**Density of states near the Fermi level, density and volume per atom of crystals of three elements**

The table below lists the density of states near the Fermi level, density and volume per atom of 9 crystals of three elements, which I calculated with r2SCAN in VASP.

```
crystal,DOS within 0.2 eV of the Fermi level (states/eV per atom),density (g/cm³),volume per atom (Å³)
HfTi3Si4 (Pm),0.3,5.9,15.34
Na6ZnSb2 (C2/m),0.3,3.0,27.70
HfMoN (I-4m2),0.5,12.0,13.35
TiAlAs (Fdd2),0.3,5.3,15.70
MgAlAu (half-Heusler),0.4,7.0,19.68
Zr2SeS (Imm2),0.1,6.4,19.03
WBC (P-6m2),0.4,12.5,9.15
Pb2IN (R-3m),0.1,8.9,25.98
HfNi2Si (Pmma),0.5,10.1,13.36
```

The volume per atom and the density tended to move in opposite directions: where the volume per atom was larger, the density was mostly lower. This did not hold for Pb2IN compared with HfTi3Si4. With a larger volume per atom of 25.98 Å³ against 15.34 Å³, Pb2IN still had a higher density, 8.9 g/cm³ against 5.9 g/cm³. Density is the mean atomic mass over the volume per atom. For Pb2IN the mean mass was 138.83 u, against 54.30 u for HfTi3Si4, which was enough to make Pb2IN the denser crystal even with its larger volume per atom. MgAlAu and TiAlAs broke the trend as well: MgAlAu had the larger volume per atom (19.68 Å³ against 15.70 Å³), yet its density was higher than that of TiAlAs (7.0 g/cm³ against 5.3 g/cm³). Although the volume per atom was larger for MgAlAu, its density was higher than that of TiAlAs. The mean atomic mass explained this: 82.75 u for MgAlAu compared with 49.92 u for TiAlAs. Since density is that mass over the volume per atom, the heavier atoms outweighed the extra volume. For the 3 crystals that contain hafnium, the volume per atom averaged 14.02 Å³, compared with 19.54 Å³ for the remaining ones.